Using SIESTA with PBE, we calculated the maximum zone-centre phonon frequency without LO shift and elastic constant C44 of 9 crystals that contain aluminium. The table summarizes the values.

| crystal | max. phonon at Γ, no LO shift (cm⁻¹) | C44 (GPa) |
|---|---|---|
| CaLiAlAg (F-43m) | 306 | 12.86 |
| AlIn2As3 (I-4m2) | 338 | 37.28 |
| Al2AsP (R3m) | 413 | 38.10 |
| Al6P5N (P31m) | 577 | 41.32 |
| Al2SbAs (P-4m2) | 353 | 43.98 |
| LaAl3Ag2 (P6/mmm) | 368 | 52.61 |
| Al4As3P (I-42m) | 401 | 53.55 |
| Sc2Al2InN5 (R-3m) | 700 | 111.13 |
| YAlN2 (P4/mmm) | 591 | 144.79 |

In most cases, a higher maximum zone-centre phonon frequency without LO shift goes together with a higher elastic constant C44. Compare Al2AsP and Al2SbAs: the maximum zone-centre phonon frequency without LO shift is higher for Al2AsP (413 cm⁻¹ as opposed to 353 cm⁻¹), yet the elastic constant C44 of Al2AsP is lower, at 38.10 GPa against 43.98 GPa.